**Table of density, formation energy and maximum zone-centre phonon frequency without LO shift for crystals that contain silicon**

The density, formation energy and maximum zone-centre phonon frequency without LO shift given here for 20 crystals that contain silicon are results of PET-MAD-S 1.6 calculations carried out with UPET. Unlike the other values, the mean atomic mass is obtained from the formula alone.

| crystal | structure | mean atomic mass (u) | density (g/cm³) | formation energy (eV/atom) | max. phonon at Γ, no LO shift (cm⁻¹) |
|---|---|---|---|---|---|
| WSiC2 | P-4m2 | 59 | 8.45 | 0.3645 | 761.26 |
| SiPbB12 | P4/mmm | 26 | 4.26 | 0.2969 | 1311.52 |
| HfSiGe2 | P3m1 | 88 | 5.93 | 0.2700 | 379.93 |
| CuAu3Si4 | P2/m | 96 | 9.47 | 0.1705 | 315.71 |
| Si11Pb | Cm | 43 | 3.32 | 0.1176 | 505.98 |
| WSiGe | Cmmm | 95 | 11.09 | −0.0579 | 393.29 |
| NbSiC | P4/nmm | 44 | 6.13 | −0.1575 | 813.17 |
| TiWSi2 | Pmm2 | 72 | 8.25 | −0.2480 | 420.56 |
| TiVSi4 | Amm2 | 35 | 4.38 | −0.4300 | 475.33 |
| ZrTi2VSi8 | Amm2 | 39 | 4.44 | −0.4903 | 476.66 |
| Ti4Pd3PtSi8 | Pm | 58 | 6.60 | −0.5190 | 476.90 |
| HfNb3Si2Ge2 | Pm | 82 | 8.40 | −0.5716 | 458.92 |
| Pd2Pt2Si3Ge | Pm | 95 | 10.32 | −0.5770 | 378.73 |
| V6AlSiC4 | P-6m2 | 34 | 5.29 | −0.6260 | 682.75 |
| ZrTa3Si2 | Pmc2_1 | 115 | 11.42 | −0.6548 | 382.15 |
| LaTiSi2 | Pmn2_1 | 61 | 5.16 | −0.6562 | 341.40 |
| ZrIrSi2 | Pmn2_1 | 85 | 9.17 | −0.7834 | 401.05 |
| Hf3Ti5Si8 | Pm | 62 | 6.62 | −0.8073 | 438.56 |
| Zr5Hf3Si8 | Pm | 76 | 7.25 | −0.9423 | 405.32 |
| HfPtSi | half-Heusler | 134 | 11.96 | −1.0859 | 279.87 |

Among the crystals listed, the maximum zone-centre phonon frequency without LO shift is highest for SiPbB12 at 1311.52 cm⁻¹ and lowest for HfPtSi at 279.87 cm⁻¹. The maximum zone-centre phonon frequency without LO shift mostly decreases as the mean atomic mass increases.

WSiC2 does not follow this tendency. Compared with TiVSi4, it has the higher mean atomic mass (59 u against 35 u), but the higher maximum zone-centre phonon frequency without LO shift (761.26 cm⁻¹ against 475.33 cm⁻¹). Averaged over the 3 crystals that contain carbon, the maximum zone-centre phonon frequency without LO shift is 752.39 cm⁻¹. Over the other crystals it is 461.29 cm⁻¹.